Listed below are the formation energy and density of states near the Fermi level of 9 crystals that contain boron, as calculated with rVV10 in VASP. No calculation is involved in the mean atomic mass. It is fixed by the formula.

| crystal | structure | mean atomic mass (u) | formation energy (eV/atom) | DOS within 0.2 eV of the Fermi level (states/eV per atom) |
|---|---|---|---|---|
| GaBAs2 | P-6m2 | 57.59 | 0.652 | 0.114 |
| AlBSb2 | C2/m | 70.33 | 0.251 | 0.119 |
| AlBP2 | P3m1 | 24.93 | 0.006 | 0.298 |
| AlBAs2 | P3m1 | 46.91 | 0.245 | 0.318 |
| ScB3N4 | P-6m2 | 16.68 | 0.163 | 0.200 |
| B3SbN4 | P-6m2 | 26.28 | 1.128 | 0.310 |
| InB3N4 | P-6m2 | 25.41 | 0.807 | 0.087 |
| ScBN2 | C2/m | 20.95 | −1.179 | 0.127 |
| AlBAs2 | C2/m | 46.91 | 0.019 | 0.097 |

AlBAs2 (P3m1) has the highest density of states near the Fermi level of all entries (0.318 states/eV per atom), while InB3N4 has the lowest (0.087 states/eV per atom). In this table, the density of states near the Fermi level and the mean atomic mass show no clear relation.